The following table contains calculated values of the Young's modulus, maximum zone-centre phonon frequency without LO shift and volume per atom for 18 crystals that contain tin. The calculations were performed in the unnamed code with r2SCAN.

```
crystal     structure  Young's modulus (GPa)  max. phonon at Γ, no LO shift (cm⁻¹)  volume per atom (Å³)
SnSiO4           Cmmm                    357                                858.33                 9.850
SiGeSn2O8        Cmm2                    328                                842.98                10.225
HfSi2SnO8       I-4m2                    275                               1018.43                10.698
Mg2SiSnO6          R3                    259                                714.27                 9.946
SnO2           rutile                    254                                763.43                12.087
KLaSn2O6         Pmm2                    240                                761.49                13.379
SnO2             Pbcn                    238                                743.60                11.863
Nb2SnC       P6_3/mmc                    222                                621.97                15.910
MgZnSn2O6          R3                    181                                635.95                11.346
TiSnO4          I-4m2                    141                                780.55                12.614
Si5Sn            P3m1                    139                                493.09                22.361
Si2Ge3Sn         P3m1                    124                                401.11                23.652
ZnNiSn2         P-3m1                    103                                227.31                19.002
Si3Sn5          P-43m                     90                                333.13                29.114
ThSn3      Cu3Au type                     80                                132.98                26.668
AgAuSn2         P-3m1                     57                                162.31                23.180
Si2GeSnO8          C2                     47                               1100.70                15.111
Rb2SnCl6        Fm-3m                     20                                308.38                29.299
```

In general, crystals with a larger volume per atom have a lower maximum zone-centre phonon frequency without LO shift, although the relation is not strict. One exception is Si2GeSnO8, compared with Mg2SiSnO6. Although the volume per atom of Si2GeSnO8 is larger (15.111 Å³ against 9.946 Å³), its maximum zone-centre phonon frequency without LO shift (1100.70 cm⁻¹) is higher than that of Mg2SiSnO6 (714.27 cm⁻¹). At 1100.70 cm⁻¹, the maximum zone-centre phonon frequency without LO shift of Si2GeSnO8 is the highest in this set. That of ThSn3, at 132.98 cm⁻¹, is the lowest. Separating the 10 crystals that contain oxygen from the rest gives mean maximum zone-centre phonon frequencies without LO shift of 821.97 cm⁻¹ and 335.04 cm⁻¹, respectively.